This page collects calculated densities of states near the Fermi level for 12 crystals that contain fluorine. The calculations used PBE+D3(BJ) in GPAW. The column for mean atomic mass comes from the formula alone.

| crystal | structure | DOS within 0.2 eV of the Fermi level (states/eV per atom) | mean atomic mass (u) |
|---|---|---|---|
| WMoN2F2 | P-6m2 | 1.208 | 57.6 |
| AgSiF6 | P-1 | 0.686 | 31.2 |
| VAsF | P3m1 | 0.613 | 48.3 |
| SnBiF | P3m1 | 0.530 | 115.6 |
| SnSbF | P-6m2 | 0.446 | 86.5 |
| YAgNF | P3m1 | 0.305 | 57.4 |
| TaSbAs2F2 | P-6m2 | 0.275 | 81.8 |
| GaCuCl2F2 | P4mm | 0.217 | 40.4 |
| CdHgSbF | P-6m2 | 0.192 | 113.4 |
| MnPbF6 | P4/mmm | 0.171 | 47.0 |
| CdHgH2F2 | Cmmm | 0.142 | 58.8 |
| HgPbF6 | P4/mmm | 0.134 | 65.2 |

Sorting by density of states near the Fermi level does not bring any clear order into the mean atomic mass. The mean density of states near the Fermi level is 0.156 states/eV per atom for the 3 crystals that contain mercury. It is 0.495 states/eV per atom for all other entries. The highest density of states near the Fermi level in the table belongs to WMoN2F2, at 1.208 states/eV per atom. The lowest belongs to HgPbF6, at 0.134 states/eV per atom.